Calculated distance to the site's neighbours and change in volume per atom for 13 point defects in crystals that contain aluminium (SevenNet-l3i5, SevenNet 0.13.0).

```
crystal	crystal structure	defect	mean distance to neighbours (Å)	change in volume (%)
AlIn2Sb3	I-4m2	25% Ge	2.731	-2.39
Lu2Al8Co	P4/mmm	Nb-doped, cell of 33 atoms	2.894	-1.95
CrAlMo	I4mm	20% Si	2.776	-1.63
NbAl10Mo	R-3	Ta-doped, cell of 48 atoms	2.824	0.53
Al2GaSb2As	P3m1	Te-doped, cell of 24 atoms	2.754	0.56
AlGaAsN	P3m1	12.5% Ge	1.921	0.65
Al2Pt	antifluorite	Sn-doped, cell of 24 atoms	2.691	1.32
AlCu	NiAs type	5.56% Au	2.746	1.53
Sc4AlN5	R-3m	25% Zr	2.263	1.97
AlBN2	P3m1	Si-doped, cell of 36 atoms	1.749	2.67
Al4Bi2O9	Pbam	P-doped, cell of 30 atoms	2.391	3.78
RbKAl2Ge2O8	P3	12.5% H	1.886	5.61
ScAlO3	R3c	25% Pb	2.344	11.54
```

There is a general tendency here for a larger change in volume per atom to go with a smaller distance to the site's neighbours. The trend fails for Ta-doped NbAl10Mo and AlIn2Sb3 with 25% Ge. Although the change in volume per atom of Ta-doped NbAl10Mo is larger (0.53 %, against −2.39 %), its distance to the site's neighbours is larger, at 2.824 Å against 2.731 Å.